Density, net spin moment per atom and mean nearest-neighbour distance across a set of crystals of two elements

We calculated the density, net spin moment per atom and mean nearest-neighbour distance of 17 crystals of two elements with PBE, using CP2K 2026.2. The results are shown in the table below.

| crystal | structure | density (g/cm³) | net moment per atom (μB) | mean nearest-neighbour distance (Å) |
|---|---|---|---|---|
| MnS2 | Pnnm | 4.53 | 0.00 | 2.269 |
| VC | WC type | 5.58 | 0.33 | 2.118 |
| CoSi | Pmmn | 6.42 | 0.24 | 2.347 |
| YNi5 | P6/mmm | 7.70 | 0.27 | 2.503 |
| Fe3Sn | P6_3/mmc | 8.24 | 1.84 | 2.551 |
| Ni2H | R-3m | 8.26 | 0.16 | 1.832 |
| FeNi2 | Cmmm | 8.45 | 1.39 | 2.512 |
| Fe3Pd | Cu3Au type | 8.69 | 2.16 | 2.645 |
| NiCu | R-3m | 8.92 | 0.26 | 2.518 |
| FeAg | P4/mmm | 8.94 | 1.48 | 2.735 |
| NiAg | R-3m | 9.55 | 0.17 | 2.723 |
| FeMo3 | R-3m | 9.73 | 0.00 | 2.669 |
| CoPd | R-3m | 10.15 | 1.11 | 2.659 |
| TiAu | CsCl type | 11.60 | 0.50 | 2.834 |
| VPt3 | Cu3Au type | 17.48 | 0.33 | 2.775 |
| MnPt3 | Cu3Au type | 17.49 | 1.09 | 2.780 |
| NiPt3 | Cu3Au type | 18.34 | 0.00 | 2.742 |

Looking only at the mean nearest-neighbour distance, we could hardly tell FeAg (2.735 Å) from VPt3 (2.775 Å). Their net spin moment per atom, however, is clearly different, with 1.48 μB for FeAg and 0.33 μB for VPt3. In this table, the mean nearest-neighbour distance and the net spin moment per atom do not seem to be related in any clear way. On average, the net spin moment per atom is 1.37 μB for the 5 crystals that contain iron and 0.37 μB for all the others.